**Results for the minimum direct gaps of crystals of two elements**

The table lists the minimum direct gaps of 12 crystals of two elements, calculated with G0W0@PBE in VASP. The crystal structures had been relaxed with r2SCAN before these calculations. The mean atomic mass in the table was obtained directly from the formula and not from the calculations.

| crystal | structure | mean atomic mass (u) | minimum direct gap (eV) |
|---|---|---|---|
| FeSe2 | Pnnm | 71.3 | 0.941 |
| GaAs | R-3m | 72.3 | 1.261 |
| InI | Cmcm | 120.9 | 2.077 |
| Rb2Se | antifluorite | 83.3 | 3.608 |
| SrTe | rock salt | 107.6 | 3.646 |
| CsH | rock salt | 67.0 | 4.333 |
| SrC2 | I4/mmm | 37.2 | 4.389 |
| ZrO2 | P4_2/nmc | 41.1 | 5.681 |
| HfO2 | P2_1/c | 70.2 | 5.757 |
| CaF2 | Pnma | 26.0 | 11.092 |
| LiF | zinc blende | 13.0 | 12.224 |
| LiF | CsCl type | 13.0 | 12.884 |

A higher mean atomic mass was, as a rule, accompanied by a smaller minimum direct gap. Against this tendency, the mean atomic mass of SrTe (107.6 u) exceeded that of FeSe2 (71.3 u), while the minimum direct gap of SrTe, at 3.646 eV, was larger than that of FeSe2, at 0.941 eV. The calculations placed LiF (CsCl type) at the top of the range in minimum direct gap, with 12.884 eV, and FeSe2 at the bottom, with 0.941 eV.